Results for crystals of space group Pmm2 that contain oxygen: band gaps

Below are calculated band gaps for 8 crystals of space group Pmm2 that contain oxygen. The values come from PBE calculations run in VASP. The structures used here come from an earlier relaxation with PBEsol. Unlike the other columns, the mean atomic mass does not come from the calculations but from the formula.

\begin{tabular}{lrr}
\hline
crystal & band gap (eV) & mean atomic mass (u) \\
\hline
LaNbPb2O6 & 1.9 & 74.22 \\
Nb2AuBiO6 & 0.8 & 68.78 \\
Ta2O5 & 2.1 & 63.13 \\
SrTaNO2 & 0.9 & 62.91 \\
CaTi2PbO6 & 2.4 & 43.90 \\
Nb2O5 & 1.4 & 37.97 \\
Mg2ScNbO6 & 2.6 & 28.25 \\
V2O5 & 0.0 & 25.98 \\
\hline
\end{tabular}

Band gap and mean atomic mass show no consistent trend with respect to each other here. In the series V2O5 0.0 eV, Nb2O5 1.4 eV, Ta2O5 2.1 eV, one element moves down its group, and the band gap rises at each step. The largest band gap belongs to Mg2ScNbO6 and the smallest band gap to V2O5.